### Calculated electron affinity, band gap and ionisation energy for films with (100) faces that contain oxygen

The table lists 8 films with (100) faces that contain oxygen. For each, it gives the electron affinity, band gap and ionisation energy. All values were calculated with AM05 in SIESTA. The crystal structures were relaxed beforehand with PBEsol.

| crystal | crystal structure | film | electron affinity (eV) | band gap (eV) | ionisation energy (eV) |
|---|---|---|---|---|---|
| NbMnO4(100) | I-4m2 | 3.9 Å | 5.210 | 0.925 | 6.14 |
| Zn2GeSn2O8(100) | C2/m | 10.4 Å | 5.097 | 1.951 | 7.05 |
| NbCrO4(100) | I-4m2 | 7.7 Å | 4.566 | 0.216 | 4.78 |
| HfTiO4(100) | P-42_1m | 9.4 Å | 4.382 | 2.934 | 7.32 |
| SiO2(100) | rutile | 18.9 Å | 3.941 | 4.463 | 8.40 |
| ZrHfO4(100) | Cmmm | 13.7 Å | 3.558 | 3.617 | 7.18 |
| HfO2(100) | Pca2_1 | 5.2 Å | 3.134 | 4.093 | 7.23 |
| BaCaZr2O6(100) | Imm2 | 5.8 Å | 0.636 | 3.951 | 4.59 |

Compare the band gap with the electron affinity. Crystals with a larger band gap mostly have a smaller electron affinity. This is a tendency, not a rule. SiO2(100) and BaCaZr2O6(100) break this trend. SiO2(100) has the larger band gap of the two, 4.463 eV against 3.951 eV. Yet its electron affinity is larger: 3.941 eV against 0.636 eV.